Computed distance to the site's neighbours, change in volume per atom and maximum gap near the Fermi level of point defects in crystals that contain tin

For 10 point defects in crystals that contain tin I calculated the distance to the site's neighbours, change in volume per atom and maximum gap near the Fermi level with r2SCAN+D3(BJ), running the calculations in GPAW. The results are in the table that follows.

| crystal | crystal structure | defect | mean distance to neighbours (Å) | change in volume (%) | max. gap near the Fermi level (eV) |
|---|---|---|---|---|---|
| SnSe2 | CdI2 type | Bi-doped, cell of 27 atoms | 2.8425 | 1.008 | 0.847 |
| Sn2Se3S | Pc | 12.5% Sb | 2.7138 | -0.045 | 0.443 |
| WSnSeS3 | P3m1 | Br-doped, cell of 24 atoms | 2.6404 | 0.924 | 0.285 |
| Sn2SeS3 | P3m1 | P-doped, cell of 24 atoms | 2.6110 | -0.659 | 0.713 |
| SnSeS | P3m1 | 25% P, +0.75% biaxial strain in the (0001) plane | 2.5810 | -6.131 | 0.742 |
| PtSnSe3S | Pm | 25% Al | 2.5358 | -3.941 | 0.350 |
| SnO | Pmn2_1 | 25% F, −0.5% biaxial strain in the (010) plane | 2.3637 | -2.995 | 1.189 |
| BaSnF4 | P4/nmm | Pb-doped, cell of 24 atoms | 2.3182 | 0.558 | 3.575 |
| Si2Ge3SnN8 | Imm2 | Bi-doped, cell of 28 atoms | 2.2285 | 6.593 | 1.001 |
| ZnSn7O8 | Pmm2 | 12.5% N | 2.1841 | -2.879 | 0.215 |

The largest maximum gap near the Fermi level in the table belongs to Pb-doped BaSnF4, at 3.575 eV, and the smallest to ZnSn7O8 with 12.5% N, at 0.215 eV. If I sort the crystals by change in volume per atom, the maximum gaps near the Fermi level show no clear pattern along the list.